**Computed maximum shift of a host atom, defect formation energy and outward shift of the neighbours for gallium vacancies**

The table below collects the maximum shift of a host atom, defect formation energy and outward shift of the neighbours for 8 gallium vacancies, computed with r2SCAN+D3(BJ) in the unnamed code.

```json
[
  {"crystal": "Ti3Ga", "crystal structure": "P6_3/mmc", "defect": "Ga vacancy, cell of 23 atoms", "max. shift of a host atom (Å)": 0.04, "defect formation energy (eV)": 3.0, "mean outward shift of neighbours (Å)": 0.017},
  {"crystal": "GaP", "crystal structure": "zinc blende", "defect": "Ga vacancy, cell of 31 atoms", "max. shift of a host atom (Å)": 0.10, "defect formation energy (eV)": 4.9, "mean outward shift of neighbours (Å)": -0.097},
  {"crystal": "Al2GaInN4", "crystal structure": "I-4", "defect": "Ga vacancy, cell of 39 atoms", "max. shift of a host atom (Å)": 0.26, "defect formation energy (eV)": 7.5, "mean outward shift of neighbours (Å)": 0.261},
  {"crystal": "CaGa2O4", "crystal structure": "spinel", "defect": "Ga vacancy, cell of 27 atoms", "max. shift of a host atom (Å)": 0.31, "defect formation energy (eV)": 9.5, "mean outward shift of neighbours (Å)": 0.224},
  {"crystal": "Ga6As3P2N", "crystal structure": "Cm", "defect": "Ga vacancy (site 2 of 6), cell of 35 atoms", "max. shift of a host atom (Å)": 0.35, "defect formation energy (eV)": 4.3, "mean outward shift of neighbours (Å)": 0.347},
  {"crystal": "Ga8Se5S3", "crystal structure": "P3m1", "defect": "Ga vacancy (site 1 of 8), cell of 47 atoms", "max. shift of a host atom (Å)": 0.56, "defect formation energy (eV)": 3.6, "mean outward shift of neighbours (Å)": 0.015},
  {"crystal": "GaIn3Te2Se2", "crystal structure": "P3m1", "defect": "Ga vacancy, cell of 31 atoms", "max. shift of a host atom (Å)": 1.06, "defect formation energy (eV)": 2.3, "mean outward shift of neighbours (Å)": -0.551},
  {"crystal": "GaIn3Se3S", "crystal structure": "P3m1", "defect": "Ga vacancy, cell of 31 atoms", "max. shift of a host atom (Å)": 1.14, "defect formation energy (eV)": 2.6, "mean outward shift of neighbours (Å)": -0.525}
]
```

As a rough rule in this table, a larger outward shift of the neighbours goes along with a higher defect formation energy, with some exceptions. One exception is the Ga vacancy in Ti3Ga against the Ga vacancy in GaP: the Ga vacancy in Ti3Ga has the larger outward shift of the neighbours (0.017 Å against −0.097 Å), yet its defect formation energy is lower, 3.0 eV against 4.9 eV.

If you put the Ga vacancy in Ga6As3P2N next to the Ga vacancy in CaGa2O4, you see the tendency fail again. The outward shift of the neighbours of the Ga vacancy in Ga6As3P2N is larger (0.347 Å against 0.224 Å), but its defect formation energy (4.3 eV) is lower than that of the Ga vacancy in CaGa2O4 (9.5 eV). Split the table into the 3 crystals that contain selenium and the others, and the mean defect formation energy is 2.8 eV for the first group and 5.8 eV for the second. If we look down the defect formation energy column, the Ga vacancy in CaGa2O4 has the highest defect formation energy, 9.5 eV, while the Ga vacancy in GaIn3Te2Se2 has the lowest defect formation energy, 2.3 eV. We take neutral defects, and the energies refer to atoms exchanged with the pure elements.